Mean nearest-neighbour distance, density and band gap of crystals of space group Imm2 that contain tellurium

Listed below are the mean nearest-neighbour distance, density and band gap of 6 crystals of space group Imm2 that contain tellurium. All values were obtained from vdW-DF-cx calculations in SIESTA 5.4.2.

| crystal | mean nearest-neighbour distance (Å) | density (g/cm³) | band gap (eV) |
|---|---|---|---|
| CdHg4Te5 | 2.8104 | 7.5 | 0.00 |
| MgHg4Te5 | 2.8035 | 7.1 | 0.18 |
| ZnHg4Te5 | 2.7393 | 7.6 | 0.00 |
| GeBi2Te2S2 | 2.7041 | 6.4 | 0.00 |
| BeHg4Te5 | 2.6667 | 7.6 | 0.19 |
| Zn5TeSeS3 | 2.4165 | 4.7 | 1.08 |

In general, the mean nearest-neighbour distance is smaller where the band gap is larger. Although the band gap of MgHg4Te5 (0.18 eV) is larger than that of GeBi2Te2S2 (0.00 eV), the mean nearest-neighbour distance of MgHg4Te5 (2.8035 Å) is larger than that of GeBi2Te2S2 (2.7041 Å).